We calculated the maximum zone-centre phonon frequency without LO shift, elastic constant C44 and shear modulus for 10 crystals that contain aluminium and collected the results in the table below. The method was PET-MAD-S 1.6, and the program was UPET.

| crystal | structure | max. phonon at Γ, no LO shift (cm⁻¹) | C44 (GPa) | shear modulus (GPa) |
|---|---|---|---|---|
| TiAlN2 | P-4m2 | 717.2 | 120.2 | 96.80 |
| AlIn2Sb2P | I-4m2 | 321.7 | 33.0 | 24.31 |
| LaAl3C3 | P6_3/mmc | 771.7 | 116.9 | 114.35 |
| AlGa4InAs6 | P3m1 | 372.6 | 30.1 | 36.67 |
| Al3AsPN | P3m1 | 690.9 | 45.2 | 46.00 |
| Al7Sb2As4P | R3m | 432.6 | 33.1 | 35.91 |
| Th2Al | I4/mcm | 264.8 | 27.7 | 24.45 |
| Li2AlInTe4 | I-4 | 325.4 | 18.6 | 12.63 |
| Sc4AlN5 | R-3m | 720.4 | 160.2 | 164.36 |
| Sc3AlGa2N6 | P3m1 | 745.0 | 58.5 | 64.64 |

Looking down the shear modulus column, we found the largest value for Sc4AlN5 (164.36 GPa) and the smallest for Li2AlInTe4 (12.63 GPa). As a rule, a higher elastic constant C44 went along with a higher shear modulus in this table. The rule was a tendency, and it had exceptions.

Not all crystals followed this. Compared with LaAl3C3, TiAlN2 had a higher elastic constant C44, 120.2 GPa against 116.9 GPa, and still a lower shear modulus, 96.80 GPa against 114.35 GPa. Among the crystals, 3 contain indium. Their mean shear modulus was 24.54 GPa, while the others had a mean shear modulus of 78.07 GPa.